Using PBE in FLEUR, the band gaps were calculated for 12 crystals that contain scandium, and these values make up the table below. While the other values come from the calculations, the mean atomic mass is fixed by the formula of each crystal.

```
crystal             band gap (eV)  mean atomic mass (u)
ScAl2GaN4 (Pm)               2.86                 28.08
ScInN2 (Cm)                  1.49                 46.95
YScN2 (P3m1)                 1.36                 40.47
Sc3InN4 (C2/c)               1.08                 38.21
YScInN3 (Amm2)               1.05                 48.45
Sc3InN4 (P2_1/m)             0.88                 38.21
YScAlN3 (Pmmm)               0.56                 33.81
Sc3Zr3FeTe2 (Amm2)           0.00                 79.95
Y4MgScOs2 (R-3m)             0.00                100.67
ScNbVMo (Pm)                 0.00                 71.19
ScGa5Co (P4/mmm)             0.00                 64.64
LuScN2 (C2/m)                0.00                 61.98
```

In most cases, the crystals with a larger band gap are the ones whose mean atomic mass is lower, so the two properties tend to change in opposite directions. ScInN2 does not follow this trend, however: its band gap is larger than that of YScAlN3 (1.49 eV against 0.56 eV), yet its mean atomic mass, 46.95 u, is higher than the 33.81 u of YScAlN3. If the table is split into the 8 crystals that contain nitrogen and the others, the mean band gap is 1.16 eV for the first group and 0.00 eV for the second. Calculations like these do not establish whether all of the crystals can be made in practice, and some of them exist only on paper.